**Outward shift of the neighbours and maximum shift of a host atom computed for a set of point defects in crystals that contain germanium**

The outward shift of the neighbours and maximum shift of a host atom given here for 11 point defects in crystals that contain germanium are results of PBE+D3(BJ) calculations run in GPAW 26.7.0.

<table>
<tr><th>crystal</th><th>crystal structure</th><th>defect</th><th>mean outward shift of neighbours (Å)</th><th>max. shift of a host atom (Å)</th></tr>
<tr><td>GeS2</td><td>P4_2/nmc</td><td>Ge vacancy, cell of 23 atoms</td><td>-0.306</td><td>1.71</td></tr>
<tr><td>GaTlGe2Te2</td><td>R3m</td><td>Ga vacancy, cell of 23 atoms</td><td>-0.461</td><td>0.68</td></tr>
<tr><td>HfGeTe4</td><td>Cmc2_1</td><td>Ge vacancy, cell of 35 atoms</td><td>-0.098</td><td>0.20</td></tr>
<tr><td>Ge2CO2</td><td>I-4m2</td><td>O vacancy, −0.5% biaxial strain in the (001) plane, cell of 24 atoms</td><td>-0.114</td><td>0.11</td></tr>
<tr><td>GeSeS</td><td>P3m1</td><td>Se-on-S antisite (site 1 of 2), cell of 24 atoms</td><td>0.025</td><td>0.03</td></tr>
<tr><td>GeSnSe4</td><td>P-3m1</td><td>Sn-on-Se antisite (next to 3 Sn), cell of 24 atoms</td><td>0.017</td><td>0.32</td></tr>
<tr><td>GeSn2Se6</td><td>C2/m</td><td>Se vacancy (next to 2 Ge and 1 Sn), cell of 26 atoms</td><td>0.270</td><td>0.29</td></tr>
<tr><td>Si2GeC</td><td>R3m</td><td>Si-on-C antisite (next to 3 Ge and 1 Si), cell of 32 atoms</td><td>0.234</td><td>0.43</td></tr>
<tr><td>GaGeTe</td><td>R-3m</td><td>Te-on-Ge antisite, cell of 24 atoms</td><td>0.281</td><td>0.30</td></tr>
<tr><td>GeSnSe3S</td><td>P3m1</td><td>S-on-Sn antisite, cell of 24 atoms</td><td>-0.081</td><td>0.09</td></tr>
<tr><td>ZnSiGe2Te2</td><td>R3m</td><td>Te-on-Zn antisite, cell of 24 atoms</td><td>0.363</td><td>1.57</td></tr>
</table>

Of all entries, the Te-on-Zn antisite in ZnSiGe2Te2 has the largest outward shift of the neighbours (0.363 Å) and the Ga vacancy in GaTlGe2Te2 the smallest outward shift of the neighbours (-0.461 Å). Sorting by the outward shift of the neighbours gives no clear order in the maximum shift of a host atom.